Summary of maximum atomic spin moment, density of states near the Fermi level and degree of spin polarisation near the Fermi level across crystals that contain tellurium

Entries: 6 crystals that contain tellurium. Columns: maximum atomic spin moment, density of states near the Fermi level and degree of spin polarisation near the Fermi level, as calculated with vdW-DF-cx in SIESTA 5.4.2. Before these runs, all structures were relaxed using rev-vdW-DF2.

```
crystal    structure  max. spin moment of an atom (μB)  DOS within 0.2 eV of the Fermi level (states/eV per atom)  degree of spin polarisation (%)
VMoTe2Se2       P3m1                             0.938                                                       0.26                               41
VMoTe4         P-6m2                             0.969                                                       0.25                               30
CrMoTe4        P-6m2                             2.380                                                       0.38                               78
CrTeSe          P3m1                             2.609                                                       0.51                               53
CrPtTeS          R3m                             2.812                                                       0.48                               64
MnPtTeS          R3m                             3.319                                                       0.43                               55
```

The density of states near the Fermi level and the maximum atomic spin moment tend to rise together, with some exceptions. CrTeSe and MnPtTeS run against this: CrTeSe has the higher density of states near the Fermi level (0.51 states/eV per atom against 0.43 states/eV per atom), yet its maximum atomic spin moment is smaller, 2.609 μB against 3.319 μB. MnPtTeS has the largest maximum atomic spin moment (3.319 μB), VMoTe2Se2 the smallest (0.938 μB).

These calculations do not show whether all of these crystals can be made, and some exist only on paper.